Computed values for crystals of space group P6/mmm: formation energies

For 9 crystals of space group P6/mmm I ran r2SCAN calculations in GPAW. The table shows the resulting formation energies. The mean atomic mass column comes straight from the chemical formula, not from the calculations.

```
crystal   formation energy (eV/atom)  mean atomic mass (u)
RhPb                          -0.173                   155
NaAu5                         -0.207                   168
LaIr5                         -0.310                   183
HfGa2                         -0.363                   106
YNb6Sn6                       -0.367                   105
CaPt5                         -0.573                   169
LaRu3Si2                      -0.667                    83
TaB2                          -0.669                    68
LaGe2                         -0.707                    95
```

The mean atomic mass and the formation energy follow each other fairly well: a higher mean atomic mass mostly means a higher formation energy, with some exceptions. It doesn't hold for every pair. For LaIr5 I get a mean atomic mass of 183 u and a formation energy of -0.310 eV/atom, for RhPb a mean atomic mass of 155 u and a formation energy of -0.173 eV/atom, so LaIr5 has the higher mean atomic mass but its formation energy is lower.

RhPb has the highest formation energy in the table at -0.173 eV/atom, and LaGe2 has the lowest formation energy at -0.707 eV/atom. I find almost equal mean atomic mass values for NaAu5 and CaPt5, 168 u and 169 u, but a clear gap in the formation energy, -0.207 eV/atom against -0.573 eV/atom.